### Crystals of space group P4/mmm that contain lead: mean nearest-neighbour distance and density

The table below lists the mean nearest-neighbour distance and density of 8 crystals of space group P4/mmm that contain lead, calculated with PBEsol in SIESTA. Unlike the other columns, the mean atomic mass is taken from the formula rather than from any calculation.

| crystal | mean atomic mass (u) | mean nearest-neighbour distance (Å) | density (g/cm³) |
|---|---|---|---|
| TaAlPb2O6 | 71.83 | 2.091 | 9.8 |
| SnPb3S4 | 108.57 | 2.929 | 7.0 |
| CaPb | 123.64 | 3.394 | 7.1 |
| ZrTaPb2O6 | 78.26 | 2.193 | 9.5 |
| SnPb3Te4 | 156.34 | 3.207 | 7.8 |
| Mg4PbAs2P2 | 57.36 | 2.634 | 3.9 |
| SiGePb6O2 | 137.59 | 2.686 | 9.3 |
| YPbS2 | 90.06 | 2.855 | 6.4 |

At the upper end of the mean nearest-neighbour distance values is CaPb with 3.394 Å. At the lower end is TaAlPb2O6 with 2.091 Å. On the whole, the mean nearest-neighbour distance follows the mean atomic mass: where the mean atomic mass is higher, the mean nearest-neighbour distance is usually larger too. This does not hold for SiGePb6O2 and SnPb3S4. Although the mean atomic mass of SiGePb6O2 is higher (137.59 u compared with 108.57 u), its mean nearest-neighbour distance is smaller (2.686 Å compared with 2.929 Å).